A table of gap between filled and empty levels and maximum atomic spin moment for bismuth-doped crystals that contain tellurium

The table lists the gap between filled and empty levels and maximum atomic spin moment of 7 bismuth-doped crystals that contain tellurium, all calculated with PBEsol in GPAW.

```
crystal     crystal structure                             defect  gap between filled and empty levels (eV)  max. spin moment of an atom (μB)
AlGaTeS2                 Imm2         Bi-doped, cell of 30 atoms                                       0.4                             0.276
Ga2TeSe2               I4_1md         Bi-doped, cell of 30 atoms                                       0.4                             0.266
MgZn2Te3                 Imm2         Bi-doped, cell of 30 atoms                                       0.3                             0.219
Mg4TeSe3                P-43m         Bi-doped, cell of 32 atoms                                       0.0                             0.214
CaY2Te2Se2               P2/m         Bi-doped, cell of 28 atoms                                       0.1                             0.210
Al2TeSe                     –  Bi-doped, sheet, cell of 36 atoms                                       0.2                             0.160
MgCdTe2                 P-4m2         Bi-doped, cell of 32 atoms                                       0.0                             0.143
```

On the whole, the gap between filled and empty levels is larger where the maximum atomic spin moment is larger, although the rule is not strict. Bi-doped Mg4TeSe3 and Bi-doped Al2TeSe provide a counterexample. The maximum atomic spin moment of Bi-doped Mg4TeSe3 is larger (0.214 μB against 0.160 μB), but the gap between filled and empty levels of Bi-doped Mg4TeSe3 is smaller (0.0 eV against 0.2 eV). At 0.276 μB, the maximum atomic spin moment of Bi-doped AlGaTeS2 is the largest in the table. At the other end stands Bi-doped MgCdTe2, whose maximum atomic spin moment of 0.143 μB is the smallest.